**Ionisation energy and electron affinity of films that contain carbon: calculated values**

This table gives calculated values of the ionisation energy and electron affinity for 6 films that contain carbon. The calculations used PBEsol and were carried out in the unnamed plane-wave code.

| crystal | crystal structure | film | ionisation energy (eV) | electron affinity (eV) |
|---|---|---|---|---|
| ZrSiC2(10-10) | P6_3mc | 5.7 Å | 3.038 | 2.95 |
| YCN(010) | C2/m | 5.6 Å | 2.404 | 2.38 |
| Si2CN4(010) | P2_1/m | 4.1 Å | 5.560 | 4.84 |
| K4HfCS6(010) | Imm2 | 17.0 Å | 4.561 | 2.95 |
| Si9C(11-20) | R3m | 3.7 Å | 5.189 | 4.56 |
| Si4Ge3SnC2(010) | Cm | 7.3 Å | 4.745 | 4.64 |

The ionisation energy ranges from 2.404 eV for YCN(010) to 5.560 eV for Si2CN4(010). In general, the ionisation energy tends to be higher where the electron affinity is larger. Si4Ge3SnC2(010) and Si9C(11-20) do not follow the tendency. The electron affinity is 4.64 eV for Si4Ge3SnC2(010) and 4.56 eV for Si9C(11-20), so larger for Si4Ge3SnC2(010), while the ionisation energy of Si4Ge3SnC2(010) (4.745 eV) is lower than that of Si9C(11-20) (5.189 eV).